### Calculated effective electron masses for crystals that contain scandium

For 10 crystals that contain scandium, the effective electron masses were calculated with PBE, using VASP 6.6.1, and the results are collected in the following table. Structural relaxation was carried out beforehand, with LDA. The mean atomic mass is not a result of the calculations. It follows directly from the chemical formula.

| crystal | mean atomic mass (u) | electron mass (mₑ) |
|---|---|---|
| Sc3GaO6 (R3) | 30 | 1.8 |
| Sc2AlInO6 (R3) | 33 | 0.5 |
| Sc2AlInN4 (Pmm2) | 36 | 0.5 |
| ScGaInN3 (C2/m) | 45 | 0.2 |
| ScInN2 (Pmmn) | 47 | 0.7 |
| YScInN3 (C2/m) | 48 | 0.3 |
| Y2ScInN4 (R-3m) | 49 | 0.4 |
| La2YScO6 (P4/mmm) | 51 | 0.9 |
| LuSc2BiO6 (P4/mmm) | 57 | 0.3 |
| ScNbCo2Sb2 (R3m) | 83 | 1.8 |

For the 6 crystals that contain indium, the effective electron mass averages 0.4 mₑ, against 1.2 mₑ for the other crystals. No clear connection between the effective electron mass and the mean atomic mass can be seen among these crystals.